Listed below are the elastic constant C11, density, volume per atom and band gap of 14 crystals that contain oxygen. All values were calculated with PBE in CP2K 2026.2.

```
crystal                    C11 (GPa)  density (g/cm³)  volume per atom (Å³)  band gap (eV)
Lu2O3 (R-3)                    269.2              8.9                14.782           3.81
SiGeO4 (I-4m2)                 338.0              4.6                 9.945           2.80
Sc2CdO4 (spinel)               190.0              4.7                13.415           2.74
ScInO3 (R3c)                   273.6              5.4                12.671           2.58
PbSbPO6 (P312)                 241.4              6.2                13.609           2.04
MgTiO3 (cubic perovskite)      332.2              3.5                11.358           1.51
GaBiO3 (R32)                   238.3              8.0                13.585           1.42
TiO2 (fluorite)                599.7              4.7                 9.430           1.12
GeSnO4 (I-4m2)                 235.1              5.5                12.854           0.64
SrTaO3 (cubic perovskite)      370.0              7.9                13.255           0.00
Ag2O (Pn-3m)                    70.0              6.8                18.875           0.00
HfNbPb2O6 (P4/mmm)             309.2              9.3                13.927           0.00
CaCuO2 (P4/mmm)                282.7              4.6                12.250           0.00
ZnCdO2 (R3m)                   137.9              5.9                14.664           0.00
```

In the table, the highest elastic constant C11 belongs to TiO2 (599.7 GPa) and the lowest elastic constant C11 to Ag2O (70.0 GPa). Crystals with a higher elastic constant C11 tend to have a smaller volume per atom. Compared with GeSnO4, HfNbPb2O6 has the higher elastic constant C11 (309.2 GPa against 235.1 GPa), yet its volume per atom is larger, at 13.927 Å³ against 12.854 Å³.